## Crystals of space group P3m1: transverse speed of sound and effective electron mass

The table below lists transverse speed of sound and effective electron mass for 9 crystals of space group P3m1. All values were calculated with PBEsol in Quantum ESPRESSO 7.5.

```
crystal   transverse speed of sound (km/s)  electron mass (mₑ)
ZnCdHgS3                              1.87                0.07
MgCdHgS3                              1.84                0.10
MgHgS2                                1.78                0.11
Al4SbAs3                              3.00                0.14
Mg3Se2S                               2.33                0.21
Mg3Te2S                               1.96                0.22
GaBPN                                 5.18                0.24
Al2GaN3                               5.17                0.28
SrMg2AsP                              3.42                0.37
```

For transverse speed of sound, GaBPN is at the top with 5.18 km/s. MgHgS2 is at the bottom with 1.78 km/s. Crystals with a higher transverse speed of sound mostly have a larger effective electron mass as well. It is a tendency, not a strict rule. ZnCdHgS3 and MgHgS2 go against this. ZnCdHgS3 has the higher transverse speed of sound, 1.87 km/s against 1.78 km/s. Yet its effective electron mass is smaller, 0.07 mₑ against 0.11 mₑ. The mean transverse speed of sound is 1.96 km/s for the 5 crystals that contain sulfur. It is 4.19 km/s for all others. Whether every crystal here can be made is a separate question. These calculations do not answer it, and some of the crystals exist only on paper.